**Calculated density of states near the Fermi level, work function and mean nearest-neighbour distance for films that contain tin**

The table below lists the density of states near the Fermi level, work function and mean nearest-neighbour distance of 12 films that contain tin, calculated with LDA in GPAW 26.7.0.

| crystal | crystal structure | film | DOS within 0.2 eV of the Fermi level (states/eV per atom) | work function (eV) | mean nearest-neighbour distance (Å) |
|---|---|---|---|---|---|
| Si2Ge2SnC(100) | Imm2 | 5.6 Å | 0.3 | 4.987 | 2.08 |
| Pt4Si2GeSn(100) | – | 7 Å, Sn at the surface | 0.4 | 4.944 | 2.41 |
| Cu3Sn(0001) | P6_3/mmc | 8.4 Å | 0.3 | 4.927 | 2.57 |
| Ti2Si2GeSn(010) | – | 8 Å, Sn at the surface | 0.7 | 4.700 | 2.54 |
| RhSn(001) | P2_13 | 7.6 Å | 0.6 | 4.692 | 2.61 |
| AuSn(11-20) | NiAs type | 8.6 Å | 0.4 | 4.686 | 2.77 |
| AgAu2Sn(11-20) | P-6m2 | 8.3 Å | 0.3 | 4.639 | 2.74 |
| AuSn2(001) | I4/mmm | 12.9 Å | 0.4 | 4.558 | 2.95 |
| MnGaSn(100) | P4/nmm | 4.0 Å | 0.7 | 4.549 | 2.52 |
| Tl3SnPb2(11-20) | – | 10 Å, Sn at the surface | 0.4 | 4.163 | 3.22 |
| LiMg2Sn(010) | Cm | 8.3 Å | 0.2 | 3.763 | 2.87 |
| CaSn(010) | Cmcm | 16.9 Å | 0.5 | 2.770 | 3.04 |

At the top of the range for mean nearest-neighbour distance is Tl3SnPb2(11-20), with 3.22 Å. At the bottom is Si2Ge2SnC(100), with 2.08 Å. Crystals with a larger work function tend to have a smaller mean nearest-neighbour distance, although the trend is not perfect. The trend does not hold everywhere. Compare RhSn(001) and MnGaSn(100), with a work function of 4.692 eV and 4.549 eV respectively. Although RhSn(001) has the larger work function, its mean nearest-neighbour distance of 2.61 Å is larger than the 2.52 Å found for MnGaSn(100). Si2Ge2SnC(100) and Cu3Sn(0001) have nearly the same work function (4.987 eV and 4.927 eV), but clearly different values of mean nearest-neighbour distance: 2.08 Å and 2.57 Å.